Data set: crystals of two elements and their band gaps

This exercise uses calculated data for 11 crystals of two elements. The table gives band gaps, obtained with HSE06 in VASP 6.6.1. Before these calculations, all structures had been relaxed with PBE. The mean atomic mass is not a calculated result. It follows directly from the chemical formula.

```
crystal           mean atomic mass (u)  band gap (eV)
CoGe (P2_13)                      65.8          0.000
MnTe2 (Pa-3)                     103.4          0.000
NaSb (P6_3/mmc)                   72.4          0.000
SnSe (NiAs type)                  98.8          0.000
Ge5Sn (P-62m)                     80.3          0.000
Si2Sn (C2/m)                      58.3          0.871
Si5Sn3 (P-43m)                    62.1          0.921
CdSe2 (Pa-3)                      90.1          1.491
CuCl (rock salt)                  49.5          2.190
YN (zinc blende)                  51.5          3.046
ZrO2 (P4_2/mnm)                   41.1          5.177
```

Compare any two crystals in the table. In most cases, the one with the larger band gap has the lower mean atomic mass. An exception to the trend: CdSe2 has a larger band gap than CoGe (1.491 eV against 0.000 eV), but a higher mean atomic mass (90.1 u against 65.8 u).